Results for point defects in crystals that contain phosphorus: defect formation energy, maximum gap near the Fermi level and maximum shift of a host atom

Calculations with r2SCAN in the unnamed code give the defect formation energy, maximum gap near the Fermi level and maximum shift of a host atom for each of the 9 point defects in crystals that contain phosphorus in the table.

\begin{tabular}{lrrrrr}
\hline
crystal & crystal structure & defect & defect formation energy (eV) & max. gap near the Fermi level (eV) & max. shift of a host atom (Å) \\
\hline
Ga2AsP & Cm & As vacancy (site 1 of 2), cell of 31 atoms & 3.87 & 0.9 & 0.57 \\
GaAlP2 & R3m & Al vacancy, cell of 27 atoms & 3.40 & 0.7 & 0.54 \\
ZnSnAsP & Cc & P vacancy, cell of 31 atoms & 1.87 & 0.3 & 0.50 \\
Ga3In4AsP6 & Cm & P-on-In antisite (site 3 of 4), cell of 28 atoms & 2.62 & 0.4 & 0.29 \\
Al2Ga4P5N & C2 & Ga interstitial, cell of 37 atoms & 3.58 & 0.4 & 0.24 \\
Ga2In6As7P & Pm & As-on-In antisite (site 4 of 6), cell of 32 atoms & 2.15 & 0.2 & 0.15 \\
Ga2InP3 & P6\_3mc & In-on-Ga antisite (site 2 of 2), cell of 36 atoms & 0.27 & 1.3 & 0.15 \\
AlGa2In2P5 & Cm & Cu interstitial, cell of 31 atoms & 2.22 & 1.5 & 0.07 \\
Al2AsP & R3m & P-on-As antisite, cell of 64 atoms & -0.25 & 1.7 & 0.06 \\
\hline
\end{tabular}

Crystals with a higher defect formation energy tend to have a larger maximum shift of a host atom as well, though not without exception. Compare the Ga interstitial in Al2Ga4P5N with the P vacancy in ZnSnAsP: the defect formation energy is higher for the Ga interstitial in Al2Ga4P5N (3.58 eV) than for the P vacancy in ZnSnAsP (1.87 eV), while the maximum shift of a host atom of the Ga interstitial in Al2Ga4P5N (0.24 Å) is smaller than that of the P vacancy in ZnSnAsP (0.50 Å). This is an exception to the tendency. No crystal in the table has a maximum shift of a host atom above that of the As vacancy in Ga2AsP, which is 0.57 Å, and none has one below that of the P-on-As antisite in Al2AsP, which is 0.06 Å.

All defects are taken as neutral. Their energies refer to atoms exchanged with the pure elements.